### Results for films that contain zirconium, electron affinity, minimum direct gap and ionisation energy

All 9 films that contain zirconium in the table were run with PBE in GPAW, and the columns give electron affinity, minimum direct gap and ionisation energy.

| crystal | crystal structure | film | electron affinity (eV) | minimum direct gap (eV) | ionisation energy (eV) |
|---|---|---|---|---|---|
| ZrCoBi(110) | half-Heusler | 8.8 Å | 3.775 | 0.258 | 4.011 |
| Zr2TiO6(010) | – | 8 Å, Ti at the surface | 2.732 | 2.318 | 5.050 |
| Zr2Hf3O10(001) | – | 8 Å, Zr at the surface | 2.115 | 2.961 | 5.051 |
| Sr2ZrHfO6(001) | P2_1/c | 11.7 Å | 2.080 | 3.666 | 5.746 |
| Sr2ZrTiO6(100) | I4/m | 11.4 Å | 3.062 | 2.988 | 6.032 |
| Zr3Ti3Se4O8(001) | – | 8 Å, Se at the surface | 5.141 | 1.017 | 6.159 |
| ZrTiS4(010) | P2_1/m | 3.7 Å | 4.916 | 1.553 | 6.343 |
| ZrHfO4(010) | Pc | 10.1 Å | 3.666 | 3.429 | 7.019 |
| Zr2Ti2SO7(100) | – | 8 Å, S at the surface | 4.531 | 2.742 | 7.273 |

- Mostly, the crystals with a larger electron affinity show a smaller minimum direct gap.
- Compare ZrTiS4(010) with ZrCoBi(110): ZrTiS4(010) has the larger electron affinity, 4.916 eV against 3.775 eV, while its minimum direct gap of 1.553 eV is larger than the 0.258 eV of ZrCoBi(110).
- There is also a mismatch between ZrHfO4(010) and Zr2TiO6(010). With 3.666 eV, ZrHfO4(010) has a larger electron affinity than Zr2TiO6(010) at 2.732 eV, and still the minimum direct gap of ZrHfO4(010), 3.429 eV, is larger than the 2.318 eV found for Zr2TiO6(010).
- Of all entries, Zr3Ti3Se4O8(001) shows the largest electron affinity, 5.141 eV, and Sr2ZrHfO6(001) the smallest, 2.080 eV.
- The 3 crystals that contain hafnium have a mean electron affinity of 2.620 eV, the others one of 4.026 eV.